### Table of formation energy and volume per atom, crystals of three elements

For 15 crystals of three elements I calculated formation energy and volume per atom with LAK. The runs were done in VASP 6.6.1, and the results are in the table. The average atomic mass column is taken from the chemical formula, not computed.

```
crystal   structure  formation energy (eV/atom)  volume per atom (Å³)  mean atomic mass (u)
Zr2NbN3         P-6                      -1.439                  12.9                  52.9
Ca3SbN        Pm-3m                      -1.147                  23.3                  51.2
Ta2Nb3N5       R-3m                      -0.970                  11.0                  71.1
Al8Pt7Ru      Pm-3m                      -0.944                  14.4                 105.2
CaMgTe4      P2_1/c                      -0.872                  34.2                  95.8
Al4Ni3Pt       Cmmm                      -0.702                  12.7                  59.9
Sc3AlC        Pm-3m                      -0.676                  18.6                  34.8
Ca2AlSb        Amm2                      -0.585                  29.2                  57.2
CaCu2Ge2     I4/mmm                      -0.330                  17.9                  62.5
CoIrSi4      P4/mmm                      -0.320                  13.9                  60.6
TiTaSi4        Amm2                      -0.295                  14.7                  56.9
NbAl10W        P312                      -0.218                  15.6                  45.5
Al4P3N        Pm-3m                      -0.144                  14.3                  26.9
InNi2Au      P4/mmm                      -0.012                  15.3                 107.3
Fe2NiSn       F-43m                       0.102                  14.2                  72.3
```

Formation energy ranges from -1.439 eV/atom for Zr2NbN3 to 0.102 eV/atom for Fe2NiSn. Knowing the formation energy of a crystal here tells you little about its mean atomic mass.